# Point defects in crystals that contain cobalt: distance to the site's neighbours, substitution energy, maximum atomic spin moment and change in volume per atom

Below are distance to the site's neighbours, substitution energy, maximum atomic spin moment and change in volume per atom for 6 point defects in crystals that contain cobalt, as obtained from calculations with PBE in GPAW 26.7.0.

| crystal | crystal structure | defect | mean distance to neighbours (Å) | substitution energy (eV) | max. spin moment of an atom (μB) | change in volume (%) |
|---|---|---|---|---|---|---|
| Fe9Co7 | Pm-3m | Zn-doped, cell of 32 atoms | 2.510 | 0.474 | 2.8 | 0.50 |
| YGa5Co | P4/mmm | Mn-doped, cell of 28 atoms | 2.490 | 0.680 | 1.5 | 0.81 |
| VCo2Sn | Heusler | Al-doped, cell of 32 atoms | 2.493 | −1.372 | 1.2 | −1.46 |
| Co2B | I4/mcm | C-doped, cell of 24 atoms | 2.131 | 1.944 | 1.1 | −0.15 |
| Co3Sn2S2 | R-3m | Ge-doped, cell of 28 atoms | 2.577 | 0.388 | 0.4 | −1.26 |
| NbCo2 | cubic Laves | Ti-doped, cell of 24 atoms | 2.809 | −0.413 | 0.3 | −0.38 |

- A higher substitution energy mostly goes with a larger change in volume per atom in this table.
- C-doped Co2B and Zn-doped Fe9Co7 do not follow this tendency. C-doped Co2B has the higher substitution energy (1.944 eV against 0.474 eV), but its change in volume per atom is smaller (−0.15 % against 0.50 %).
- The largest change in volume per atom in the table belongs to Mn-doped YGa5Co (0.81 %), the smallest to Al-doped VCo2Sn (−1.46 %).

The defects are neutral, and their energies refer to atoms exchanged with the pure elements.